The numbers below are calculated, not measured: band gap, density of states near the Fermi level and volume per atom for 9 crystals of space group I4_1/amd that contain oxygen, obtained with PBEsol in VASP. The mean atomic mass column needs no calculation at all, since the formula fixes it.

<table>
<tr><th>crystal</th><th>mean atomic mass (u)</th><th>band gap (eV)</th><th>DOS within 0.2 eV of the Fermi level (states/eV per atom)</th><th>volume per atom (Å³)</th></tr>
<tr><td>ZnHgO2</td><td>74.5</td><td>0.00</td><td>0.14</td><td>12.15</td></tr>
<tr><td>BiO2</td><td>80.3</td><td>0.00</td><td>0.25</td><td>17.56</td></tr>
<tr><td>Sn2O</td><td>84.5</td><td>0.00</td><td>0.26</td><td>19.16</td></tr>
<tr><td>WO2</td><td>71.9</td><td>0.00</td><td>0.28</td><td>10.71</td></tr>
<tr><td>MgCuO2</td><td>30.0</td><td>0.00</td><td>0.39</td><td>9.49</td></tr>
<tr><td>MoO2</td><td>42.6</td><td>0.00</td><td>0.53</td><td>12.72</td></tr>
<tr><td>IrO2</td><td>74.7</td><td>0.00</td><td>0.61</td><td>12.15</td></tr>
<tr><td>RhO2</td><td>45.0</td><td>0.00</td><td>0.73</td><td>11.69</td></tr>
<tr><td>TcO2</td><td>43.0</td><td>0.00</td><td>0.78</td><td>12.10</td></tr>
</table>

In this set, Sn2O has the largest volume per atom, 19.16 Å³, and MgCuO2 the smallest, 9.49 Å³. As a rough rule, crystals with a larger volume per atom here also tend to have a higher mean atomic mass, though not in every case. For MoO2 and WO2, the volume per atom is 12.72 Å³ and 10.71 Å³, and the mean atomic mass is 42.6 u and 71.9 u. Here the crystal with the larger volume per atom has the lower mean atomic mass, against the tendency. IrO2 and TcO2 have nearly the same volume per atom (12.15 Å³ and 12.10 Å³), but their mean atomic mass differs clearly: 74.7 u against 43.0 u.